**Ionisation energy, electron affinity and band gap of films with (11-20) faces that contain germanium**

For 7 films with (11-20) faces that contain germanium I computed ionisation energy, electron affinity and band gap at the LDA level in SIESTA 5.4.2. The table gives the values. The geometries had been relaxed with PBE before I ran these calculations.

| crystal | crystal structure | film | ionisation energy (eV) | electron affinity (eV) | band gap (eV) |
|---|---|---|---|---|---|
| Si2Ge5C3(11-20) | R3m | 6.9 Å | 4.7 | 4.543 | 0.2 |
| GePb3C2(11-20) | P3m1 | 4.0 Å | 4.8 | 4.333 | 0.4 |
| CaGaGeH(11-20) | P3m1 | 8.3 Å | 4.2 | 3.629 | 0.6 |
| SiGe5(11-20) | P3m1 | 6.1 Å, H-capped | 4.8 | 3.507 | 1.2 |
| SiGeSn2(11-20) | P3m1 | 6.4 Å, H-capped | 5.0 | 3.502 | 1.5 |
| SiGe(11-20) | R-3m | 6.0 Å, H-capped | 4.8 | 3.450 | 1.4 |
| Si2Ge3Sn(11-20) | P3m1 | 4.1 Å, H-capped | 5.1 | 3.183 | 1.9 |

The ionisation energy and the band gap tend to rise together: a higher ionisation energy usually comes with a larger band gap. Si2Ge5C3(11-20) and CaGaGeH(11-20) are an exception. Si2Ge5C3(11-20) has the higher ionisation energy (4.7 eV against 4.2 eV). Yet its band gap is smaller, at 0.2 eV against 0.6 eV. Of all the crystals, Si2Ge3Sn(11-20) has the highest ionisation energy, at 5.1 eV, and CaGaGeH(11-20) has the lowest, at 4.2 eV.